Calculated density of states near the Fermi level and maximum shift of a host atom of platinum vacancies in crystals that contain silicon

The table below lists the density of states near the Fermi level and maximum shift of a host atom of 11 platinum vacancies in crystals that contain silicon. All values were calculated with r2SCAN in the unnamed plane-wave code.

| crystal | crystal structure | defect | DOS within 0.4 eV of the Fermi level (states/eV per atom) | max. shift of a host atom (Å) |
|---|---|---|---|---|
| CoNiPtSi3 | R3m | Pt vacancy, cell of 23 atoms | 0.47 | 0.063 |
| Ni5Pt2IrSi8 | Pm | Pt vacancy (next to 1 Ir, 2 Ni, 1 Pt and 6 Si), cell of 31 atoms | 0.26 | 0.184 |
| PdPt5Si5Ge | P4mm | Pt vacancy (site 5 of 5), cell of 47 atoms | 0.20 | 0.202 |
| NiPt3Si4 | Pm | Pt vacancy (site 3 of 3), cell of 31 atoms | 0.26 | 0.216 |
| Ti2NiPtSi2 | Pmn2_1 | Pt vacancy, cell of 23 atoms | 0.53 | 0.218 |
| NbPt2Si3 | Pmc2_1 | Pt vacancy (10-fold site), cell of 23 atoms | 0.34 | 0.218 |
| Pt4Si3Ge | Pm | Pt vacancy (site 1 of 4), cell of 31 atoms | 0.25 | 0.221 |
| PtSi | Pnma | Pt vacancy, cell of 31 atoms | 0.23 | 0.242 |
| PdPt3Si4 | Pm | Pt vacancy (site 1 of 3), cell of 31 atoms | 0.24 | 0.242 |
| Pt2Si3 | P6_3/mmc | Pt vacancy, cell of 29 atoms | 0.23 | 0.741 |
| ZrPt3Si4 | Pm | Pt vacancy (site 1 of 3), cell of 31 atoms | 0.35 | 1.482 |

For this set of crystals, the maximum shift of a host atom does not follow the density of states near the Fermi level in any obvious way. Of the crystals in the table, 4 contain nickel. Their mean density of states near the Fermi level is 0.38 states/eV per atom, while the others average 0.26 states/eV per atom. The density of states near the Fermi level ranges from 0.20 states/eV per atom for the Pt vacancy in PdPt5Si5Ge to 0.53 states/eV per atom for the Pt vacancy in Ti2NiPtSi2.